## Mean nearest-neighbour distance and formation energy in crystals that contain mercury

Here we compare mean nearest-neighbour distance and formation energy for 10 crystals that contain mercury. The values come from calculations with LDA, run in GPAW.

| crystal | mean nearest-neighbour distance (Å) | formation energy (eV/atom) |
|---|---|---|
| Al2HgS4 (I-4) | 2.29 | −0.9527 |
| HgPb3F8 (Pm-3m) | 2.42 | −2.2868 |
| CdHgS2 (P-4m2) | 2.50 | −0.4851 |
| Cu2HgI4 (P-42m) | 2.59 | −0.5020 |
| HgSe (P6_3/mmc) | 2.62 | −0.1088 |
| Cd3HgTe3S (Ima2) | 2.62 | −0.3528 |
| CdHg2Te3 (I-4m2) | 2.78 | −0.2266 |
| HgTe (P6_3/mmc) | 2.78 | −0.0130 |
| CdHg4Te5 (Imm2) | 2.78 | −0.2032 |
| Sr2Hg (I4/mmm) | 3.32 | −0.4500 |

Crystals with a higher formation energy mostly have a larger mean nearest-neighbour distance as well. The trend is not strict. One exception is HgSe compared with Sr2Hg. The formation energy of HgSe is higher (−0.1088 eV/atom against −0.4500 eV/atom). Its mean nearest-neighbour distance, 2.62 Å, is still smaller than the 3.32 Å of Sr2Hg. The highest formation energy belongs to HgTe (−0.0130 eV/atom). The lowest formation energy belongs to HgPb3F8 (−2.2868 eV/atom). Split the table in two. The 4 crystals that contain tellurium average −0.1989 eV/atom in formation energy, the others −0.7976 eV/atom.